**A comparison of minimum direct gap, electron affinity and ionisation energy among films that contain gallium**

For 8 films that contain gallium, the minimum direct gap, electron affinity and ionisation energy were calculated with optB88-vdW using CP2K 2026.2, and the results are collected in the following table. Structural relaxation had been carried out with PBEsol before the properties were calculated.

```
crystal,crystal structure,film,minimum direct gap (eV),electron affinity (eV),ionisation energy (eV)
GaInS3(11-20),R3c,12.7 Å,1.38,5.426,6.8
GaBSb2(11-20),P3m1,7.9 Å,0.81,4.277,4.7
GaAs(10-10),wurtzite,10.4 Å,0.89,4.135,5.0
Ga3SbAs2(100),Imm2,8.2 Å,1.02,3.946,4.8
Ga3In2As5(11-20),R3m,8.3 Å,1.03,3.928,5.0
AlGa4As3P2(11-20),R3m,3.9 Å,1.93,3.845,5.6
LiGaS2(010),Pna2_1,3.9 Å,3.10,3.745,6.8
NbGaO4(001),C2/m,6.3 Å,3.85,3.476,7.2
```

On the whole, the minimum direct gap follows the ionisation energy, with crystals of higher ionisation energy mostly showing a larger minimum direct gap. A counterexample is provided by GaInS3(11-20), whose ionisation energy of 6.8 eV is higher than the 5.6 eV of AlGa4As3P2(11-20), while its minimum direct gap of 1.38 eV is smaller than that of AlGa4As3P2(11-20), which is 1.93 eV. Of the crystals listed, NbGaO4(001) has the largest minimum direct gap (3.85 eV), while the smallest minimum direct gap belongs to GaBSb2(11-20) (0.81 eV). For the 4 crystals that contain arsenic, the minimum direct gap averages 1.22 eV. The remaining entries average 2.29 eV.